Sheets that contain tungsten and their electron affinity, mean nearest-neighbour distance and ionisation energy

This table holds calculated values for 11 sheets that contain tungsten. It gives their electron affinity, mean nearest-neighbour distance and ionisation energy. PBEsol in Quantum ESPRESSO was used.

<table>
<tr><th>crystal</th><th>electron affinity (eV)</th><th>mean nearest-neighbour distance (Å)</th><th>ionisation energy (eV)</th></tr>
<tr><td>W3MoSe8</td><td>3.600</td><td>2.5200</td><td>5.19</td></tr>
<tr><td>W2MoSe6</td><td>3.616</td><td>2.5191</td><td>5.23</td></tr>
<tr><td>W2MoTe6</td><td>3.656</td><td>2.7119</td><td>4.83</td></tr>
<tr><td>WMo3Se8</td><td>3.757</td><td>2.5154</td><td>5.30</td></tr>
<tr><td>WMoSe2S2</td><td>3.811</td><td>2.4322</td><td>5.49</td></tr>
<tr><td>Cu2WS4</td><td>4.072</td><td>2.2505</td><td>5.70</td></tr>
<tr><td>WMo2S6</td><td>4.136</td><td>2.3928</td><td>5.89</td></tr>
<tr><td>WMoS2O2</td><td>4.254</td><td>2.1378</td><td>5.55</td></tr>
<tr><td>WO2</td><td>4.914</td><td>2.0318</td><td>6.34</td></tr>
<tr><td>W2MoO6</td><td>5.216</td><td>2.0210</td><td>6.44</td></tr>
<tr><td>WMoO4</td><td>5.318</td><td>2.0226</td><td>6.51</td></tr>
</table>

The mean nearest-neighbour distance and the ionisation energy tend to move in opposite directions. A larger mean nearest-neighbour distance mostly goes with a lower ionisation energy. One exception is WMo2S6. It has a larger mean nearest-neighbour distance than WMoS2O2 (2.3928 Å against 2.1378 Å), but a higher ionisation energy (5.89 eV against 5.55 eV). The mean nearest-neighbour distance is largest for W2MoTe6 (2.7119 Å) and smallest for W2MoO6 (2.0210 Å).